The volume per atom and density of states near the Fermi level given here for 15 crystals that contain yttrium are calculated values (rev-vdW-DF2, VASP). The column of mean atomic masses follows from the formulas and requires no calculation of the crystals.

| crystal | volume per atom (Å³) | DOS within 0.2 eV of the Fermi level (states/eV per atom) | mean atomic mass (u) |
|---|---|---|---|
| YCl (R-3m) | 27.4 | 1.66 | 62.18 |
| YCl (zinc blende) | 29.4 | 1.21 | 62.18 |
| YZn (CsCl type) | 22.3 | 1.15 | 77.14 |
| YTaSe4 (P-6m2) | 24.6 | 1.07 | 97.62 |
| YNbTe2Se2 (P-6m2) | 27.1 | 0.99 | 99.16 |
| YZn2 (cubic Laves) | 18.8 | 0.73 | 73.22 |
| YIn (CsCl type) | 26.0 | 0.53 | 101.86 |
| YCl (CsCl type) | 20.3 | 0.44 | 62.18 |
| YGa3 (Cu3Au type) | 19.2 | 0.40 | 74.52 |
| YGaGe2Te5 (R3m) | 29.3 | 0.36 | 104.65 |
| YAlB2N4 (P-6m2) | 11.7 | 0.25 | 24.19 |
| Y2AlAuTe5 (P3m1) | 29.7 | 0.24 | 115.53 |
| YAl2BN4 (P3m1) | 9.2 | 0.15 | 26.21 |
| Y2AlAuSe5 (P3m1) | 24.6 | 0.14 | 88.51 |
| YAuH4 (Cmmm) | 10.9 | 0.08 | 48.32 |

Crystals with a larger volume per atom tend to have a higher mean atomic mass, although not without exception. Compared with YTaSe4, YCl (zinc blende) has a larger volume per atom (29.4 Å³ against 24.6 Å³) and nevertheless a lower mean atomic mass (62.18 u against 97.62 u). A further exception is YCl (R-3m): its volume per atom of 27.4 Å³ is larger than that of YZn (22.3 Å³), yet its mean atomic mass of 62.18 u is lower than that of YZn (77.14 u). Of the crystals in the table, Y2AlAuTe5 has the largest volume per atom (29.7 Å³) and YAl2BN4 the smallest volume per atom (9.2 Å³).